### Results for crystals that contain phosphorus: densities of states near the Fermi level

For 15 crystals that contain phosphorus, the densities of states near the Fermi level were calculated with rSCAN, using GPAW, and are collected in the table below. The structures used here come from an earlier relaxation with PBEsol. Unlike the other columns, the mean atomic mass comes from the formula alone and was not calculated.

| crystal | DOS within 0.2 eV of the Fermi level (states/eV per atom) | mean atomic mass (u) |
|---|---|---|
| BP (rock salt) | 0.4 | 20.89 |
| BP (NiAs type) | 0.2 | 20.89 |
| Al4PN3 (P3m1) | 0.0 | 22.62 |
| Ni2PF (R-3m) | 0.3 | 41.84 |
| NiP (Cmcm) | 0.4 | 44.83 |
| YCu2PS2 (I4/mmm) | 0.8 | 51.85 |
| SrFe2P2 (I4/mmm) | 0.5 | 52.25 |
| In4PN3 (P3m1) | 0.1 | 66.53 |
| Cu2BiPS2 (I4/mmm) | 0.7 | 71.86 |
| InP (rock salt) | 0.5 | 72.90 |
| Ga2SbP (R3m) | 0.0 | 73.05 |
| Ga3SbAs3P (Pm) | 0.1 | 73.33 |
| In2SbP (R3m) | 0.0 | 95.59 |
| BaIr2P2 (I4/mmm) | 0.5 | 116.74 |
| CeIr2P2 (P4/nmm) | 0.6 | 117.30 |

InP and Ga2SbP almost share a mean atomic mass (72.90 u, 73.05 u), while their density of states near the Fermi level values, 0.5 states/eV per atom and 0.0 states/eV per atom, lie clearly apart. In this table, the mean atomic mass and the density of states near the Fermi level show no clear relation to each other.

Some of these crystals exist only on paper, and calculations like these do not show which of them can be made.